## Ionisation energy and minimum direct gap of films with (110) faces

Listed here are 15 films with (110) faces together with their ionisation energy and minimum direct gap, each obtained from an r2SCAN+D3(BJ)-ATM calculation in the unnamed code.

```
crystal        crystal structure                    film  ionisation energy (eV)  minimum direct gap (eV)
YSc4GaN6(110)                  –  9 Å, Ga at the surface                    4.40                      0.8
Sr2ZnAsP(110)             Cmc2_1                   8.2 Å                    3.03                      1.4
C(110)                   diamond        18.9 Å, H-capped                    2.95                      2.4
YSc4InN6(110)                  –  9 Å, In at the surface                    4.24                      0.9
HC2N3(110)                Cmc2_1                   7.7 Å                    6.82                      3.7
HfSiO4(110)             I4_1/amd                  11.6 Å                    8.23                      5.2
Sc3InN4(110)              P4/mmm                   6.8 Å                    4.02                      1.6
Ca2Ge3O8(110)               C2/m                  10.3 Å                    6.85                      3.8
Bi2SeO6(110)                Ccce                   8.0 Å                    6.85                      3.1
YSc4AlN6(110)                  –  9 Å, Al at the surface                    4.10                      0.7
Mg3Zn2O5(110)             I4/mmm                   4.2 Å                    5.14                      3.2
K2O(110)            antifluorite                   4.5 Å                    2.26                      1.2
KF(110)                rock salt                   9.4 Å                    5.94                      5.5
ZrO2(110)                 P2_1/c                   7.3 Å                    6.24                      4.3
InAgSe2(110)               I-42d                   8.6 Å                    5.89                      1.5
```

- Of all entries, K2O(110) has the lowest ionisation energy at 2.26 eV, and HfSiO4(110) the highest at 8.23 eV.
- The ionisation energy and the minimum direct gap tend to rise together: a higher ionisation energy usually comes with a larger minimum direct gap.
- YSc4GaN6(110) goes against this trend. Its ionisation energy is higher than that of C(110), 4.40 eV against 2.95 eV. Yet its minimum direct gap is smaller, 0.8 eV against 2.4 eV.
- The tendency is broken again by Bi2SeO6(110) and KF(110). With 6.85 eV, the ionisation energy of Bi2SeO6(110) is higher than the 5.94 eV of KF(110), whereas its minimum direct gap is smaller, at 3.1 eV compared with 5.5 eV.